Table of minimum direct gap, electron affinity and ionisation energy for films with (11-20) faces

For 10 films with (11-20) faces I have put together the minimum direct gap, electron affinity and ionisation energy below. None of these numbers are measured. They come from PBE+D3 calculations run in SIESTA. For the crystal structures, a relaxation with another method, PBE, was done first.

```
crystal,crystal structure,film,minimum direct gap (eV),electron affinity (eV),ionisation energy (eV)
Zn2TeS(11-20),R3m,4.1 Å,3.1,2.592,5.69
AlInP2(11-20),R3m,4.0 Å,2.2,3.526,5.66
Al2InN3(11-20),P3m1,9.8 Å,1.2,3.936,5.13
AlCuNCl(11-20),P3m1,4.9 Å,1.1,3.897,4.90
AlGa3Sb2As2(11-20),P3m1,10.5 Å,1.0,3.773,4.72
NaGeN(11-20),P6_3mc,6.2 Å,0.9,2.122,2.99
Ga5As3P2(11-20),R3m,6.0 Å,0.7,4.632,5.06
AlInAs2(11-20),R3m,6.3 Å,0.6,4.577,5.10
Al2In3SbAs4(11-20),R3m,6.5 Å,0.4,4.465,4.90
Na6BiSb(11-20),P-6m2,10.9 Å,0.4,2.628,2.99
```

Among the 4 crystals that contain arsenic, the minimum direct gap averages 0.7 eV, while the other crystals average 1.5 eV. On the whole, the minimum direct gap goes up with the ionisation energy: where the ionisation energy is higher, the minimum direct gap is mostly larger too.

Compare AlInAs2(11-20) with AlGa3Sb2As2(11-20): the ionisation energy is 5.10 eV for AlInAs2(11-20) and 4.72 eV for AlGa3Sb2As2(11-20), so AlInAs2(11-20) has the higher ionisation energy. Even so, its minimum direct gap of 0.6 eV is smaller than the 1.0 eV of AlGa3Sb2As2(11-20). Al2In3SbAs4(11-20) and NaGeN(11-20) go against the trend as well. The ionisation energy of Al2In3SbAs4(11-20) is higher (4.90 eV compared with 2.99 eV), but its minimum direct gap (0.4 eV) is smaller than that of NaGeN(11-20) (0.9 eV).